The table lists the calculated density of states near the Fermi level and maximum shift of a host atom of 9 point defects in crystals that contain nickel. All values were obtained with PBE in the unnamed plane-wave code.

| crystal | crystal structure | defect | DOS within 0.4 eV of the Fermi level (states/eV per atom) | max. shift of a host atom (Å) |
|---|---|---|---|---|
| Ni7IrSi6Ge2 | Pm | Si interstitial, cell of 33 atoms | 0.3 | 1.835 |
| NiAgO2 | R-3m | Ag-on-Ni antisite, cell of 28 atoms | 0.5 | 0.233 |
| Ni3PtSi4 | Pmc2_1 | Ni-on-Si antisite (site 3 of 4), cell of 32 atoms | 0.4 | 0.209 |
| Co2Ni3Si10 | R-3m | Co vacancy, cell of 44 atoms | 0.2 | 0.181 |
| Al4Ni3 | C2/m | Ni vacancy (8-fold site), cell of 34 atoms | 0.5 | 0.115 |
| NiS | NiAs type | S-on-Ni antisite, cell of 36 atoms | 0.7 | 0.094 |
| LaNiSi | I4_1md | Si-on-Ni antisite, cell of 30 atoms | 0.8 | 0.070 |
| Fe2CoNi5 | Pmmm | Fe-on-Co antisite, cell of 32 atoms | 0.8 | 0.024 |
| NiCu2 | I4/mmm | Ni-on-Cu antisite, cell of 27 atoms | 0.8 | 0.012 |

Crystals with a higher density of states near the Fermi level tend to have a smaller maximum shift of a host atom. Compared with the Co vacancy in Co2Ni3Si10, the Ag-on-Ni antisite in NiAgO2 has a higher density of states near the Fermi level (0.5 states/eV per atom against 0.2 states/eV per atom) but a maximum shift of a host atom that is larger (0.233 Å against 0.181 Å). This pair runs against the tendency. In the table, the maximum shift of a host atom of the Si interstitial in Ni7IrSi6Ge2 (1.835 Å) is the largest, and that of the Ni-on-Cu antisite in NiCu2 (0.012 Å) the smallest.